Table of calculated outward shift of the neighbours, density of states near the Fermi level and maximum shift of a host atom for point defects in crystals that contain tantalum

Listed below are 10 point defects in crystals that contain tantalum together with their outward shift of the neighbours, density of states near the Fermi level and maximum shift of a host atom. Each value is the result of an r2SCAN calculation performed in the unnamed code.

```json
[
  {"crystal": "ZrTaC2", "crystal structure": "R-3m", "defect": "Zr-on-Ta antisite, cell of 28 atoms", "mean outward shift of neighbours (Å)": 0.052, "DOS within 0.4 eV of the Fermi level (states/eV per atom)": 0.3, "max. shift of a host atom (Å)": 0.1},
  {"crystal": "TaWC", "crystal structure": "P3m1", "defect": "Ta vacancy, cell of 26 atoms", "mean outward shift of neighbours (Å)": 0.030, "DOS within 0.4 eV of the Fermi level (states/eV per atom)": 0.4, "max. shift of a host atom (Å)": 0.1},
  {"crystal": "TaWMo", "crystal structure": "I4mm", "defect": "W vacancy, cell of 26 atoms", "mean outward shift of neighbours (Å)": -0.024, "DOS within 0.4 eV of the Fermi level (states/eV per atom)": 0.6, "max. shift of a host atom (Å)": 0.1},
  {"crystal": "HfTaNbC3", "crystal structure": "Imm2", "defect": "Nb vacancy, cell of 29 atoms", "mean outward shift of neighbours (Å)": 0.088, "DOS within 0.4 eV of the Fermi level (states/eV per atom)": 0.2, "max. shift of a host atom (Å)": 0.1},
  {"crystal": "TaW7N8", "crystal structure": "Pm", "defect": "W vacancy (site 1 of 7), cell of 31 atoms", "mean outward shift of neighbours (Å)": 0.068, "DOS within 0.4 eV of the Fermi level (states/eV per atom)": 0.4, "max. shift of a host atom (Å)": 0.1},
  {"crystal": "TiTaSi2", "crystal structure": "P-6m2", "defect": "Ta vacancy, cell of 35 atoms", "mean outward shift of neighbours (Å)": -0.100, "DOS within 0.4 eV of the Fermi level (states/eV per atom)": 0.5, "max. shift of a host atom (Å)": 0.2},
  {"crystal": "TaAsP", "crystal structure": "C2/m", "defect": "Ta vacancy, cell of 35 atoms", "mean outward shift of neighbours (Å)": 0.038, "DOS within 0.4 eV of the Fermi level (states/eV per atom)": 0.2, "max. shift of a host atom (Å)": 0.2},
  {"crystal": "TaSi2C3", "crystal structure": "P3m1", "defect": "Ta vacancy (site 1 of 2), cell of 47 atoms", "mean outward shift of neighbours (Å)": 0.089, "DOS within 0.4 eV of the Fermi level (states/eV per atom)": 0.2, "max. shift of a host atom (Å)": 0.2},
  {"crystal": "Ba3TiTa2O9", "crystal structure": "P-3m1", "defect": "Ta vacancy, cell of 44 atoms", "mean outward shift of neighbours (Å)": 0.247, "DOS within 0.4 eV of the Fermi level (states/eV per atom)": 0.1, "max. shift of a host atom (Å)": 0.3},
  {"crystal": "BaSrTa2O6", "crystal structure": "P4/mmm", "defect": "Ta vacancy, cell of 29 atoms", "mean outward shift of neighbours (Å)": 0.158, "DOS within 0.4 eV of the Fermi level (states/eV per atom)": 0.1, "max. shift of a host atom (Å)": 0.4}
]
```

- As a rule, the crystals whose density of states near the Fermi level is higher are those whose outward shift of the neighbours is smaller. The tendency is not without exceptions.
- One departure from the trend concerns the W vacancy in TaW7N8 and the Ta vacancy in TaAsP. With a density of states near the Fermi level of 0.4 states/eV per atom, the W vacancy in TaW7N8 lies above the Ta vacancy in TaAsP at 0.2 states/eV per atom, but its outward shift of the neighbours, 0.068 Å, is larger than that of the Ta vacancy in TaAsP, 0.038 Å.
- The largest outward shift of the neighbours in the table belongs to the Ta vacancy in Ba3TiTa2O9 (0.247 Å), the smallest to the Ta vacancy in TiTaSi2 (-0.100 Å).